### Films with (001) faces: density of states near the Fermi level and work function

Below are 7 films with (001) faces with their density of states near the Fermi level and work function, all calculated with PBE using GPAW. A separate method, PBEsol, was used to relax the structures first.

| crystal | crystal structure | film | DOS within 0.2 eV of the Fermi level (states/eV per atom) | work function (eV) |
|---|---|---|---|---|
| LuS(001) | rock salt | 15.9 Å | 0.34 | 2.46 |
| HfTiSi4(001) | – | 8 Å, Hf at the surface | 0.54 | 3.57 |
| In(001) | I4/mmm | 18.0 Å | 0.49 | 3.96 |
| MnAu2(001) | I4/mmm | 17.2 Å | 0.42 | 4.66 |
| Au(001) | fcc | 4.1 Å | 0.30 | 4.84 |
| ZnPt(001) | P2_13 | 4.9 Å | 0.42 | 4.85 |
| Pt2Mo(001) | Immm | 16.5 Å | 0.77 | 5.38 |

The work function ranges from 2.46 eV for LuS(001) to 5.38 eV for Pt2Mo(001). In this table, density of states near the Fermi level and work function show no clear relation.